# Computed surface energy and work function of films that contain lutetium

Calculated values of the surface energy and work function are reported for 10 films that contain lutetium. All calculations were performed with GPAW at the PBEsol level.

| crystal | crystal structure | film | surface energy (J/m²) | work function (eV) |
|---|---|---|---|---|
| LaLu(11-20) | WC type | 10.6 Å | 0.963 | 2.92 |
| LuYPCl(11-20) | R3m | 7.8 Å | 1.142 | 3.09 |
| LuY(10-10) | R-3m | 7.0 Å | 1.217 | 3.21 |
| LuTiN2(110) | P4/mmm | 4.5 Å | 1.269 | 2.28 |
| LuN(001) | rock salt | 9.4 Å | 1.316 | 3.13 |
| LuAlNiRe(110) | F-43m | 8.9 Å | 1.386 | 3.25 |
| LuYAgOs(110) | F-43m | 7.2 Å | 1.480 | 3.72 |
| Lu2InPd2(100) | P4/mbm | 7.5 Å | 1.492 | 3.46 |
| LuZrHf2(11-20) | P-6m2 | 8.1 Å | 1.739 | 3.16 |
| LuNi2B2C(100) | I4/mmm | 3.4 Å | 2.452 | 4.64 |

A broad positive correlation between work function and surface energy is observed, with a larger work function mostly going together with a higher surface energy. An exception is provided by LuYPCl(11-20) and LuTiN2(110): LuYPCl(11-20) has the larger work function (3.09 eV against 2.28 eV), yet its surface energy is lower (1.142 J/m² against 1.269 J/m²). With 2.452 J/m², the surface energy of LuNi2B2C(100) is the highest in the set. The lowest surface energy, 0.963 J/m², is calculated for LaLu(11-20).